Results for point defects in crystals that contain hafnium: distance to the site's neighbours, density of states near the Fermi level and change in volume per atom

The table lists the distance to the site's neighbours, density of states near the Fermi level and change in volume per atom of 12 point defects in crystals that contain hafnium, calculated with HSE06 in the unnamed code.

```
crystal    crystal structure                      defect  mean distance to neighbours (Å)  DOS within 0.4 eV of the Fermi level (states/eV per atom)  change in volume (%)
Hf4InN3             P6_3/mmc   P-doped, cell of 48 atoms                           2.3986                                                       0.20                  1.92
Hf4BiAsP2              P-6m2   Y-doped, cell of 32 atoms                           2.6668                                                       0.26                  1.36
HfN                rock salt  Au-doped, cell of 54 atoms                           2.4337                                                       0.22                  0.84
Hf2Ni2Si3               Cmcm  As-doped, cell of 28 atoms                           2.3977                                                       0.28                  0.64
HfC                rock salt                      3.7% F                           2.4584                                                       0.12                  0.40
Hf2InN              P6_3/mmc  Zr-doped, cell of 32 atoms                           2.2791                                                       0.29                  0.20
ZrHf2C2                 R-3m   N-doped, cell of 35 atoms                           2.2988                                                       0.39                 -0.57
Hf4Co7Ge6              Im-3m  Ta-doped, cell of 34 atoms                           2.7470                                                       0.32                 -0.72
ZrHfSbAs              P6_3mc  Ti-doped, cell of 32 atoms                           2.7360                                                       0.24                 -0.87
ZrHfSn                 P-62m  Ti-doped, cell of 27 atoms                           2.7729                                                       0.43                 -0.91
Hf5Te4                  I4/m  Cl-doped, cell of 27 atoms                           2.8008                                                       0.40                 -1.22
Hf5Ge3              P6_3/mcm                      10% Ti                           2.7622                                                       0.37                 -1.91
```

Crystals with a larger change in volume per atom tend to have a lower density of states near the Fermi level. The trend does not hold for Y-doped Hf4BiAsP2 compared with HfC with 3.7% F. With a change in volume per atom of 1.36 % against 0.40 %, Y-doped Hf4BiAsP2 still has the higher density of states near the Fermi level, 0.26 states/eV per atom against 0.12 states/eV per atom. The density of states near the Fermi level ranges from 0.12 states/eV per atom for HfC with 3.7% F to 0.43 states/eV per atom for Ti-doped ZrHfSn.